Computed values of minimum direct gap and mean nearest-neighbour distance in films with (110) faces

Quantum ESPRESSO 7.5 was used with PBEsol to calculate minimum direct gap and mean nearest-neighbour distance. The calculations cover 8 films with (110) faces. The table below gives the results.

| crystal | crystal structure | film | minimum direct gap (eV) | mean nearest-neighbour distance (Å) |
|---|---|---|---|---|
| AgCl(110) | rock salt | 15.4 Å | 0.8 | 2.6627 |
| GaAgTe2(110) | I-42d | 4.5 Å | 1.8 | 2.5834 |
| MgSe(110) | zinc blende | 4.2 Å | 3.1 | 2.4969 |
| RbNaF2(110) | P4/mmm | 5.3 Å | 4.5 | 2.4188 |
| Sc2Ga3N5(110) | – | 8 Å, Sc at the surface | 0.6 | 2.0663 |
| TiC(110) | zinc blende | 6.7 Å | 0.5 | 1.9649 |
| Al2O3(110) | C2/m | 5.7 Å | 4.1 | 1.7901 |
| BN(110) | zinc blende | 6.4 Å | 2.5 | 1.5062 |

No clear tendency links the minimum direct gap to the mean nearest-neighbour distance in these data. For RbNaF2(110), the minimum direct gap is 4.5 eV. No other crystal in the table reaches this value. At the other end, TiC(110) has the smallest minimum direct gap, 0.5 eV.